### Exercise: comparing band gaps across crystals of space group C2/m that contain oxygen

The values in the table are not measured but calculated: band gaps for 13 crystals of space group C2/m that contain oxygen, obtained with PBE in GPAW 26.7.0. The crystal structures used here had been relaxed beforehand with PBEsol. No calculation is needed for the mean atomic mass, which is determined by the formula alone.

| crystal | band gap (eV) | mean atomic mass (u) |
|---|---|---|
| K2WO4 | 4.67 | 46.58 |
| Rb2MoO4 | 4.38 | 47.27 |
| KNaGa2O4 | 3.15 | 33.19 |
| Cs3GaO3 | 3.02 | 73.78 |
| K3GaO3 | 2.87 | 33.57 |
| Rb3GaO3 | 2.70 | 53.45 |
| Zn2Al2GaInO8 | 2.57 | 35.52 |
| Na3GaO3 | 2.49 | 26.67 |
| Zr3SiO8 | 2.45 | 35.81 |
| SiGe2SnO8 | 1.88 | 35.00 |
| Nb3WO8 | 0.00 | 49.21 |
| BaV2Cu3H2O10 | 0.00 | 32.88 |
| WSi2GeO8 | 0.00 | 36.72 |

Comparing the mean atomic mass and the band gap column, we find no clear trend between them. Compare KNaGa2O4 with BaV2Cu3H2O10. Their mean atomic masses are almost equal, 33.19 u and 32.88 u, while their band gaps differ clearly: 3.15 eV against 0.00 eV. Going down the group, the band gap does not change in one direction only: Na3GaO3 2.49 eV, K3GaO3 2.87 eV, Rb3GaO3 2.70 eV, Cs3GaO3 3.02 eV.